# Computed density and mean nearest-neighbour distance across crystals of space group Fmmm

Using MACE 0.3.16 with MACE-MPA-0, we computed the density and mean nearest-neighbour distance for a set of 13 crystals of space group Fmmm, listed in the table that follows. Unlike the other columns, the mean atomic mass is taken straight from the formula.

```
crystal     density (g/cm³)  mean atomic mass (u)  mean nearest-neighbour distance (Å)
Nb6W                    9.8                105.90                                2.802
YIn3As2Br6              4.7                 88.55                                2.755
ZrW6                   16.9                170.61                                2.744
Ta4V                   14.8                154.95                                2.741
AgW4                   17.2                168.65                                2.735
WMo4                   12.0                113.53                                2.730
TiMo2                   8.4                 79.92                                2.700
Al2Co3Ag3               8.1                 69.30                                2.696
SrCa3As2H2              3.2                 44.96                                2.565
AlCuIr                 11.2                 94.25                                2.493
AlCuRh                  7.7                 64.48                                2.491
Pd3PtS4                 6.9                 80.32                                2.349
LaTaN2O                 9.1                 72.77                                2.154
```

The density spans from 3.2 g/cm³ for SrCa3As2H2 up to 17.2 g/cm³ for AgW4. Crystals with a higher density mostly have a higher mean atomic mass as well, though the trend is not strict.

Not every crystal fits, though. Al2Co3Ag3 has a density of 8.1 g/cm³ against 4.7 g/cm³ for YIn3As2Br6, but its mean atomic mass, at 69.30 u, is lower than the 88.55 u of YIn3As2Br6. The volume per atom of YIn3As2Br6 is 31.398 Å³, compared with 14.286 Å³ for Al2Co3Ag3. That extra room is why YIn3As2Br6 ends up less dense, despite its heavier atoms.